The following table gives density of states near the Fermi level and minimum optical phonon frequency for each of 6 crystals of three elements, as calculated at the WC level in SIESTA.

| crystal | structure | DOS within 0.2 eV of the Fermi level (states/eV per atom) | min. optical phonon at Γ (cm⁻¹) |
|---|---|---|---|
| Ni2AgSn | F-43m | 0.61 | 146.4 |
| V2RuMo | Heusler | 0.52 | 200.7 |
| ZrTiN2 | P4/mmm | 0.40 | 226.6 |
| Cd3Te2Se | I4/mmm | 0.38 | 17.5 |
| ZrWTe8 | P422 | 0.29 | 56.2 |
| SrCd2S3 | Cmmm | 0.14 | -80.5 |

The highest density of states near the Fermi level in the table belongs to Ni2AgSn, at 0.61 states/eV per atom, and the lowest to SrCd2S3, at 0.14 states/eV per atom. When the crystals are compared pairwise, the one with the higher minimum optical phonon frequency mostly has the higher density of states near the Fermi level too. Against this trend, ZrTiN2 has a higher minimum optical phonon frequency than Ni2AgSn (226.6 cm⁻¹ versus 146.4 cm⁻¹), and still the density of states near the Fermi level of ZrTiN2 is lower: 0.40 states/eV per atom against 0.61 states/eV per atom. Negative entries in the phonon table are how imaginary frequencies are listed. Any such entry means that the structure, as given, is not stable.